**A table of lattice parameter b and band gap for crystals of space group P1 that contain sulfur**

Here we look at 9 crystals of space group P1 that contain sulfur. For each of them the table gives the lattice parameter b and band gap, calculated with HSE06 in the unnamed plane-wave code.

| crystal | b (Å) | band gap (eV) |
|---|---|---|
| InCuSeS | 6.97 | 0.413 |
| In2Cu2TeSeS2 | 7.10 | 0.463 |
| In4Cu4TeSe3S4 | 7.04 | 0.552 |
| AlTlCu2SeS3 | 5.55 | 1.178 |
| Ga2CuAgTe2SeS | 6.04 | 1.294 |
| ZnGa2CdCu2S6 | 6.66 | 1.645 |
| AlInCu2SeS3 | 5.51 | 1.927 |
| GaAg2BSe3S | 5.88 | 2.106 |
| AlGaCu2SeS3 | 5.43 | 2.380 |

There is a tendency in the table for the band gap to be smaller where the lattice parameter b is larger. ZnGa2CdCu2S6 and AlTlCu2SeS3 are one example that goes against this tendency. ZnGa2CdCu2S6 has the larger lattice parameter b (6.66 Å against 5.55 Å), but its band gap is larger: 1.645 eV against 1.178 eV. A clear trend appears in AlGaCu2SeS3 2.380 eV, AlInCu2SeS3 1.927 eV, AlTlCu2SeS3 1.178 eV, where only one element changes down a group: the band gap decreases from each crystal to the next.